### Volumes per atom across crystals that contain tungsten

This page collects 7 crystals that contain tungsten together with their volumes per atom, which we calculated with PBEsol+D3 using GPAW. Unlike the other columns, the mean atomic mass comes straight from the formula rather than from the calculations.

\begin{tabular}{lrr}
\hline
crystal & mean atomic mass (u) & volume per atom (Å³) \\
\hline
WB2 (P6/mmm) & 68.49 & 8.53 \\
WSi2 (I4/mmm) & 80.00 & 13.18 \\
Co3W (Cu3Au type) & 90.16 & 10.97 \\
WC (WC type) & 97.93 & 10.18 \\
WSeS (P-3m1) & 98.29 & 18.11 \\
NbW (Cmmm) & 138.37 & 15.93 \\
WMo (Cmmm) & 139.90 & 15.14 \\
\hline
\end{tabular}

- Looking at the volume per atom, the values span from 8.53 Å³ for WB2 to 18.11 Å³ for WSeS.
- On the whole, the mean atomic mass follows the volume per atom: where the volume per atom is larger, the mean atomic mass tends to be higher too.
- The tendency does not hold for WSi2 and WC. Although the volume per atom of WSi2 is larger (13.18 Å³ against 10.18 Å³), its mean atomic mass is lower than that of WC (80.00 u against 97.93 u).